Listed: maximum gap near the Fermi level and substitution energy of 7 point defects in crystals that contain germanium. All values were calculated with PBEsol in the unnamed plane-wave code.

| crystal | crystal structure | defect | max. gap near the Fermi level (eV) | substitution energy (eV) |
|---|---|---|---|---|
| ZrHfGe2O8 | I-4 | Al-doped, cell of 24 atoms | 4.0 | -1.119 |
| BaGeB2O6 | R-3 | Ga-doped, cell of 70 atoms | 4.2 | 1.670 |
| CsGeBr3 | R3m | Al-doped, cell of 35 atoms | 1.2 | -0.423 |
| Sc2Ge2O7 | C2/m | Sn-doped, cell of 33 atoms | 3.9 | 1.023 |
| Ag2GeS3 | Cmc2_1 | Se-doped, cell of 48 atoms | 0.4 | 0.223 |
| Ge3N4 | P31c | O-doped, cell of 28 atoms | 1.6 | -0.447 |
| GeSe | – | Sb-doped, sheet, cell of 32 atoms | 0.6 | 0.933 |

Of all entries, the substitution energy is highest for Ga-doped BaGeB2O6, at 1.670 eV, and lowest for Al-doped ZrHfGe2O8, at -1.119 eV. In this set, the maximum gap near the Fermi level and the substitution energy appear unrelated.

All defects were taken as neutral. Their energies refer to atoms exchanged with the pure elements.